Table of band gaps: crystals that contain carbon

For 11 crystals that contain carbon, the band gaps were calculated with HSE03 using VASP 6.6.1, and the table gives the results. Structures come from a prior relaxation with PBEsol. No calculation enters the mean atomic mass, which the formula alone fixes.

```
crystal	band gap (eV)	mean atomic mass (u)
ScAlTeC (R3m)	1.2	52.89
Cs2Rb2CuIrC4 (P3m1)	1.2	74.06
Cs3RbCuIrC4 (P3m1)	1.3	78.80
Cs4CuIrC4 (P-3m1)	1.3	83.54
SnC (zinc blende)	1.5	65.36
TiSiC2 (P3m1)	1.5	24.99
SiC (zinc blende)	2.0	20.05
SiC (P6_3mc)	3.0	20.05
SiC (wurtzite)	3.0	20.05
KC (Immm)	4.3	25.55
TiCO4 (P6_3mc)	4.9	20.65
```

Split by whether they contain iridium, the crystals differ in mean band gap: 1.3 eV for those 3, 2.7 eV for the others. As the band gap increases, the mean atomic mass mostly decreases. KC and SiC (zinc blende) run against this tendency: KC has the larger band gap (4.3 eV against 2.0 eV), yet its mean atomic mass is higher, 25.55 u against 20.05 u.